**Distance to the site's neighbours, change in volume per atom and maximum gap near the Fermi level of point defects in crystals that contain boron**

The table below lists the distance to the site's neighbours, change in volume per atom and maximum gap near the Fermi level of 10 point defects in crystals that contain boron, all calculated with r2SCAN in the unnamed code.

```
crystal     crystal structure                      defect  mean distance to neighbours (Å)  change in volume (%)  max. gap near the Fermi level (eV)
CuBSe2                  I-42d  Zn-doped, cell of 40 atoms                           2.4358                  0.80                               1.668
BP                   wurtzite                    4.17% Sn                           2.3562                  3.87                               0.990
CuBS2                   I-42d                      25% Zn                           2.3101                  1.35                               1.761
SiB3                     Imma  Bi-doped, cell of 64 atoms                           2.2075                  2.23                               1.337
ScB3O6                     C2  Mg-doped, cell of 40 atoms                           2.1957                  0.36                               5.069
Ga2BP3                     Cc  Se-doped, cell of 36 atoms                           2.1675                  0.71                               1.291
Al3BAs4                  P3m1   C-doped, cell of 32 atoms                           1.9879                 -4.63                               0.603
B                        R-3m                    8.33% Be                           1.8760                  3.67                               0.288
KZn2BBr2O3                R32   S-doped, cell of 36 atoms                           1.8631                  0.17                               3.967
BN                   wurtzite  Cl-doped, cell of 72 atoms                           1.8522                  2.37                               4.400
```

In this table we could not see any clear relation between the change in volume per atom and the maximum gap near the Fermi level.